Computed shear modulus, lattice parameter a and Grüneisen parameter of crystals of space group P-43m that contain carbon

The shear modulus, lattice parameter a and Grüneisen parameter given here for 9 crystals of space group P-43m that contain carbon were obtained by calculation, using PET-OMAD-S as implemented in UPET 0.3.1.

```
crystal  shear modulus (GPa)  a (Å)  Grüneisen parameter at 300 K
GeC7                     300   3.84                          1.01
Si3C5                    230   4.18                          0.94
SiC7                     310   3.79                          0.86
SiGe3C4                  150   4.51                          0.80
SiSn3C4                   88   4.86                          0.80
Si3GeC4                  165   4.41                          0.75
Si4Ge3C                   49   5.23                          0.70
Si3SnC4                  145   4.52                          0.68
Si4GeC3                  105   4.66                          0.42
```

The shear modulus ranges from 49 GPa for Si4Ge3C to 310 GPa for SiC7. In this table, the shear modulus and the lattice parameter a put the crystals in precisely opposite order.